The table below lists the volume per atom, formation energy and density of 11 crystals of space group Cm, all calculated with PBEsol in VASP.

| crystal | volume per atom (Å³) | formation energy (eV/atom) | density (g/cm³) |
|---|---|---|---|
| Al3Ga2InSb6 | 29.910 | -0.10 | 4.9 |
| AlGa3InSb4As | 28.450 | -0.14 | 5.3 |
| Al3GaIn2Sb3As3 | 27.571 | -0.16 | 4.9 |
| CdHg3Te4 | 34.537 | -0.19 | 7.4 |
| Al5Sb3AsP | 25.977 | -0.23 | 3.9 |
| NbPdW2Si5 | 14.099 | -0.35 | 9.3 |
| Cr3WMo2N6 | 8.946 | -0.61 | 9.5 |
| Ba2Mg4BiAs3 | 28.079 | -0.86 | 4.8 |
| NbMoN2 | 10.193 | -0.95 | 8.8 |
| TaNb2P3 | 15.516 | -1.08 | 8.2 |
| LaAs3O8 | 12.573 | -1.65 | 5.4 |

Of the crystals in the table, CdHg3Te4 has the largest volume per atom, 34.537 Å³, and Cr3WMo2N6 the smallest, 8.946 Å³. On the whole, a higher formation energy goes with a larger volume per atom in this table. A case that runs against it is Cr3WMo2N6, whose formation energy of -0.61 eV/atom exceeds the -1.08 eV/atom of TaNb2P3, while its volume per atom of 8.946 Å³ is smaller than the value for TaNb2P3, 15.516 Å³. Likewise, AlGa3InSb4As and CdHg3Te4 do not follow the tendency. For AlGa3InSb4As we find a formation energy of -0.14 eV/atom and a volume per atom of 28.450 Å³, for CdHg3Te4 a formation energy of -0.19 eV/atom and a volume per atom of 34.537 Å³. So AlGa3InSb4As has the higher formation energy, while its volume per atom is smaller. The 3 crystals that contain niobium have a mean volume per atom of 13.269 Å³. The others have a mean of 24.505 Å³.